### Band gap and density of crystals that contain oxygen

For 16 crystals that contain oxygen, the band gap and density given below were obtained from vdW-DF-C09 calculations performed in SIESTA.

```
crystal           structure  band gap (eV)  density (g/cm³)
ZrSiO4             I4_1/amd            4.6            4.631
MgAlGaO4                R3m            2.8            4.180
TiO2                   Pbcn            2.6            4.347
Ge2N2O               Cmc2_1            2.5            4.624
PbTiO3     cubic perovskite            1.6            8.249
MgZn2O3               I-4m2            1.5            4.698
TaNb2VO10                Pm            1.3            5.103
NiH2O2                P-3m1            0.8            4.278
NaAgO2                 C2/m            0.4            5.304
ZnSn5O6                P4mm            0.4            6.153
Nb2SnPbO6            P4/mmm            0.0            7.621
ZnCdO2               P4/mmm            0.0            7.300
Sr2HfRuO6              C2/m            0.0            7.153
TaSO                   Cmmm            0.0            8.382
CoPtO2                 R-3m            0.0           11.663
Ag3O4                P2_1/c            0.0            7.237
```

The density ranges from 4.180 g/cm³ for MgAlGaO4 to 11.663 g/cm³ for CoPtO2. A higher density generally goes with a smaller band gap in this set. The tendency does not hold for PbTiO3 relative to NaAgO2: with 8.249 g/cm³ against 5.304 g/cm³, PbTiO3 has the higher density, but its band gap of 1.6 eV is larger than that of NaAgO2, 0.4 eV. ZrSiO4 and NiH2O2 do not follow the tendency either. The density of ZrSiO4 (4.631 g/cm³) is higher than that of NiH2O2 (4.278 g/cm³), and the band gap of ZrSiO4 (4.6 eV) is nevertheless larger than that of NiH2O2 (0.8 eV). For ZrSiO4 and Ge2N2O, the density is almost the same (4.631 g/cm³ versus 4.624 g/cm³), whereas the band gap differs distinctly (4.6 eV versus 2.5 eV).